Computed minimum optical phonon frequency and elastic constant C12 of crystals that contain germanium

For 9 crystals that contain germanium I computed minimum optical phonon frequency and elastic constant C12 at the PBEsol level in the unnamed code. The table gives the values.

| crystal | structure | min. optical phonon at Γ (cm⁻¹) | C12 (GPa) |
|---|---|---|---|
| Ti3MoGe2 | P-3m1 | 111 | 176 |
| Pd6SiGe2 | P-62m | 63 | 163 |
| Si2Ge3C | P3m1 | 72 | 54 |
| Pt6SiGe2 | P-62m | 52 | 214 |
| SiGe2Pb3 | P3m1 | 27 | 30 |
| MgCdGe | half-Heusler | 136 | 39 |
| Ti6SiGe2 | P-62m | 135 | 91 |
| Si4GeC5 | P3m1 | 130 | 105 |
| SiGe2Sn3 | P3m1 | 40 | 34 |

I see no clear relation between the minimum optical phonon frequency and the elastic constant C12 in this table. Of all the crystals, Pt6SiGe2 has the highest elastic constant C12, at 214 GPa, and SiGe2Pb3 has the lowest, at 30 GPa.